### Calculated electron affinity, minimum direct gap and mean nearest-neighbour distance of films that contain arsenic

Calculated electron affinity, minimum direct gap and mean nearest-neighbour distance for 8 films that contain arsenic are given in the table. The calculations used r2SCAN as implemented in VASP.

```
crystal             crystal structure    film  electron affinity (eV)  minimum direct gap (eV)  mean nearest-neighbour distance (Å)
Ga4CdAs4S(11-20)                  R3m   4.0 Å                     3.5                     2.28                                 2.37
Al3AsPN(11-20)                   P3m1   3.7 Å                     3.7                     2.09                                 2.08
BAs(110)                  zinc blende  15.2 Å                     4.7                     1.74                                 2.05
KSn2AsBr2(11-20)                P-6m2   8.3 Å                     3.5                     0.89                                 2.93
Ga2In3As3P2(11-20)                R3m   8.3 Å                     3.8                     1.51                                 2.47
BaCdAsF(100)                   P4/nmm   6.6 Å                     2.7                     1.04                                 2.61
Al3As2P(010)                     Imm2  17.9 Å                     4.4                     1.81                                 2.39
Ga5Sb2As2P(11-20)                 R3m   8.2 Å                     3.9                     1.48                                 2.47
```

As a rule, though not without exceptions, a larger mean nearest-neighbour distance goes together with a smaller minimum direct gap in this table. One departure from the trend: Ga4CdAs4S(11-20) has a larger mean nearest-neighbour distance than BAs(110) (2.37 Å versus 2.05 Å), while its minimum direct gap is larger (2.28 eV versus 1.74 eV). The minimum direct gap ranges from 0.89 eV for KSn2AsBr2(11-20) to 2.28 eV for Ga4CdAs4S(11-20).